Crystals that contain cobalt: computed density of states near the Fermi level, maximum atomic spin moment, volume per atom and degree of spin polarisation near the Fermi level

The table below lists the density of states near the Fermi level, maximum atomic spin moment, volume per atom and degree of spin polarisation near the Fermi level of 11 crystals that contain cobalt, calculated with AM05 in VASP.

```
crystal            DOS within 0.2 eV of the Fermi level (states/eV per atom)  max. spin moment of an atom (μB)  volume per atom (Å³)  degree of spin polarisation (%)
Fe2CoGe (F-43m)                                                         0.51                             2.615                11.100                             23.1
CoNiC2 (P4/mmm)                                                         0.73                             0.727                 7.573                             25.8
Fe2CoSi (F-43m)                                                         0.45                             2.573                10.527                             36.8
Fe2Co3Pt3 (P-4m2)                                                       0.88                             2.918                12.501                             42.6
CoPdGe (P4/nmm)                                                         0.98                             0.443                13.150                             52.0
Al5CoW2 (P4/mmm)                                                        0.44                             1.245                14.184                             55.3
FeCo2Sn3 (Cmmm)                                                         1.07                             1.377                16.507                             61.9
FeCo2Pd3 (Pmm2)                                                         1.00                             2.938                12.796                             72.9
CoPd (WC type)                                                          1.04                             1.908                12.699                             73.9
CoPd (R-3m)                                                             1.10                             1.863                12.674                             74.3
YCo5 (P6/mmm)                                                           1.60                             1.450                13.071                             76.2
```

The lowest degree of spin polarisation near the Fermi level is obtained for Fe2CoGe (23.1 %) and the highest degree of spin polarisation near the Fermi level for YCo5 (76.2 %). Where a crystal has a higher density of states near the Fermi level than another, its degree of spin polarisation near the Fermi level is in most cases higher as well. A counterexample is given by CoNiC2 and Al5CoW2. Although CoNiC2 has the higher density of states near the Fermi level (0.73 states/eV per atom against 0.44 states/eV per atom), a lower degree of spin polarisation near the Fermi level is obtained for it (25.8 % against 55.3 %).